Using UPET 0.3.1 with PET-OMat-S, the Poisson's ratio, transverse speed of sound and Young's modulus were calculated for 11 crystals of space group R3m, and the table below presents them side by side.

| crystal | Poisson's ratio | transverse speed of sound (km/s) | Young's modulus (GPa) |
|---|---|---|---|
| Mg4SnTeSe4 | 0.2443 | 2.656 | 82 |
| Mn2NiCu | 0.2705 | 3.221 | 230 |
| MgPbTeSe | 0.2803 | 1.880 | 58 |
| Ga3InBBi5 | 0.3064 | 1.521 | 43 |
| Al2NiCu | 0.3324 | 2.860 | 119 |
| AlIn4P2N3 | 0.3378 | 2.455 | 85 |
| Al2CuAg2 | 0.3392 | 2.239 | 93 |
| MnZnSeS | 0.3454 | 2.128 | 64 |
| YSc2Ga2N5 | 0.3461 | 3.320 | 167 |
| Mg2Cd3SeS4 | 0.3464 | 2.149 | 48 |
| MgCuSe2 | 0.4094 | 1.531 | 28 |

The two ends of the table in transverse speed of sound are YSc2Ga2N5, with 3.320 km/s, and Ga3InBBi5, with 1.521 km/s, the former having the highest transverse speed of sound and the latter the lowest transverse speed of sound. On the whole, the Young's modulus and the transverse speed of sound rise together: where the Young's modulus is higher, the transverse speed of sound is mostly higher too, with some exceptions.

Al2CuAg2 and Mg4SnTeSe4 run against this tendency. Al2CuAg2 has the higher Young's modulus (93 GPa against 82 GPa), while its transverse speed of sound of 2.239 km/s is lower than the 2.656 km/s of Mg4SnTeSe4. If we separate out the 5 crystals that contain selenium, their mean transverse speed of sound is 2.069 km/s, while the others average 2.603 km/s.

Calculations like these leave open whether every crystal listed here can be made. Some of them exist only on paper.